Data for point defects in crystals that contain magnesium: density of states near the Fermi level and distance to the site's neighbours

Values of density of states near the Fermi level and distance to the site's neighbours are given for 15 point defects in crystals that contain magnesium. They were obtained from PBEsol calculations run in VASP 6.6.1.

```
crystal     crystal structure                                                               defect  DOS within 0.4 eV of the Fermi level (states/eV per atom)  mean distance to neighbours (Å)
Y2Mg                      R32                                           Sc-doped, cell of 24 atoms                                                       1.30                            3.371
Mg16ScAl12              I-43m                                           Sn-doped, cell of 29 atoms                                                       0.41                            3.273
CaMg3                   Fm-3m                                           Cd-doped, cell of 32 atoms                                                       0.52                            3.162
LiMg7                   P-6m2                                           Zn-doped, cell of 32 atoms                                                       0.39                            3.096
MgAl                     P2/m                                                             8.33% Li                                                       0.40                            3.064
SrCaMg4                P6_3mc                                                             4.17% Cd                                                       0.69                            3.061
MgCd4Ag5               P4/mmm                                                               20% Pd                                                       0.29                            2.992
Mg2Hg                    Pnma                                           Al-doped, cell of 24 atoms                                                       0.35                            2.989
Li3Mg3Ag2                Amm2                                           Sn-doped, cell of 32 atoms                                                       0.36                            2.972
MgCu2                    R-3m  Au-doped, −1.5% biaxial strain in the (111) plane, cell of 24 atoms                                                       0.36                            2.871
MgBi                  WC type   Au-doped, +1% biaxial strain in the (0001) plane, cell of 36 atoms                                                       0.52                            2.810
MgCuAs                 P4/nmm                                           Se-doped, cell of 24 atoms                                                       0.14                            2.773
MgZrInC                 P-6m2                                            B-doped, cell of 32 atoms                                                       0.33                            2.308
MgNi2O4                I4_1/a                                                               25% Mn                                                       0.35                            1.900
MgNiH2                 P4/mmm                        25% Zn, +1% biaxial strain in the (001) plane                                                       0.18                            1.877
```

The table shows a broad positive relation between distance to the site's neighbours and density of states near the Fermi level: a larger distance to the site's neighbours usually accompanies a higher density of states near the Fermi level. A deviation: MgCd4Ag5 with 20% Pd has distance to the site's neighbours 2.992 Å and density of states near the Fermi level 0.29 states/eV per atom, while Au-doped MgBi has distance to the site's neighbours 2.810 Å and density of states near the Fermi level 0.52 states/eV per atom. Although the distance to the site's neighbours of MgCd4Ag5 with 20% Pd is larger, its density of states near the Fermi level is lower. Comparison of Sn-doped Mg16ScAl12 with SrCaMg4 with 4.17% Cd gives a further exception. For distance to the site's neighbours, Sn-doped Mg16ScAl12 gives 3.273 Å and SrCaMg4 with 4.17% Cd gives 3.061 Å, so Sn-doped Mg16ScAl12 has the larger distance to the site's neighbours. For density of states near the Fermi level, Sn-doped Mg16ScAl12 gives 0.41 states/eV per atom and SrCaMg4 with 4.17% Cd gives 0.69 states/eV per atom, so the density of states near the Fermi level of Sn-doped Mg16ScAl12 is lower. Sc-doped Y2Mg has the largest distance to the site's neighbours in the table, 3.371 Å. The smallest is that of MgNiH2 with 25% Zn, 1.877 Å.